For 9 point defects in crystals that contain selenium, the distance to the site's neighbours, maximum gap near the Fermi level and maximum atomic spin moment were calculated with PBE in VASP 6.6.1. The values are given below.

| crystal | crystal structure | defect | mean distance to neighbours (Å) | max. gap near the Fermi level (eV) | max. spin moment of an atom (μB) |
|---|---|---|---|---|---|
| Cd2SeS | P3m1 | Sb-doped, cell of 36 atoms | 2.81 | 0.22 | 0.2 |
| NaBiTeSe | P3m1 | Co-doped, cell of 32 atoms | 2.70 | 0.30 | 2.0 |
| ZnSe | wurtzite | 12.5% Fe, +2% biaxial strain in the (0001) plane | 2.48 | 0.46 | 3.3 |
| BiSbTe2Se | – | P-doped, sheet, cell of 20 atoms | 2.98 | 0.55 | 0.1 |
| Zn2SeS | P3m1 | Fe-doped, +3% biaxial strain in the (0001) plane, cell of 36 atoms | 2.43 | 0.78 | 3.3 |
| MgZnSeS | Pmm2 | 12.5% As | 2.54 | 1.09 | 0.3 |
| GeSnSe4 | I-4 | In-doped, cell of 30 atoms | 2.64 | 1.31 | 0.1 |
| Mg2Se3C2O3 | C2 | F-doped, cell of 30 atoms | 1.50 | 1.40 | 0.4 |
| SnSe2O6 | Pa-3 | In-doped, cell of 36 atoms | 2.17 | 2.67 | 0.1 |

- Maximum gap near the Fermi level: maximum for In-doped SnSe2O6 (2.67 eV), minimum for Sb-doped Cd2SeS (0.22 eV).
- A tendency is seen for the maximum gap near the Fermi level to be smaller in crystals whose distance to the site's neighbours is larger.
- Against the tendency, the maximum gap near the Fermi level of P-doped BiSbTe2Se is larger than that of Co-doped NaBiTeSe (0.55 eV against 0.30 eV), although P-doped BiSbTe2Se has the larger distance to the site's neighbours (2.98 Å against 2.70 Å).